Let's start with the table. It has 13 crystals of three elements, and the density of states near the Fermi level, minimum optical phonon frequency, mean nearest-neighbour distance and maximum zone-centre phonon frequency without LO shift for each come from calculations with PBEsol in VASP.

\begin{tabular}{lrrrr}
\hline
crystal & DOS within 0.2 eV of the Fermi level (states/eV per atom) & min. optical phonon at Γ (cm⁻¹) & mean nearest-neighbour distance (Å) & max. phonon at Γ, no LO shift (cm⁻¹) \\
\hline
Co2IrRu (P4/mmm) & 1.27 & 149.6 & 2.553 & 230 \\
Ti2AlCu (P4mm) & 0.78 & 154.9 & 2.646 & 295 \\
Fe2SbTe (P-6m2) & 0.78 & 148.9 & 2.532 & 237 \\
TiTaSi2 (P4/mmm) & 0.59 & 76.9 & 2.533 & 397 \\
TaInNi2 (Heusler) & 0.57 & 141.3 & 2.641 & 198 \\
TaVC2 (P-3m1) & 0.56 & 117.1 & 2.160 & 657 \\
NbWMo2 (P2/m) & 0.45 & 160.3 & 2.733 & 263 \\
PtGeO2 (R-3m) & 0.42 & 86.0 & 2.033 & 523 \\
Li2MgCd (F-43m) & 0.37 & 161.1 & 2.900 & 337 \\
W2SiGe (P-6m2) & 0.32 & 144.8 & 2.517 & 438 \\
Zn3SbN (Pm-3m) & 0.25 & -53.0 & 2.292 & 337 \\
HgSnSe2 (P4/mmm) & 0.25 & 31.8 & 2.897 & 133 \\
MgAgP (half-Heusler) & 0.05 & 176.7 & 2.615 & 227 \\
\hline
\end{tabular}

Knowing the density of states near the Fermi level of a crystal in this table doesn't really tell you much about its minimum optical phonon frequency. Among these crystals, Co2IrRu has the highest density of states near the Fermi level, 1.27 states/eV per atom, while MgAgP has the lowest, 0.05 states/eV per atom. One thing to keep in mind when reading the table: the negative phonon frequencies are really imaginary frequencies, and they mean the structure is not stable as it stands.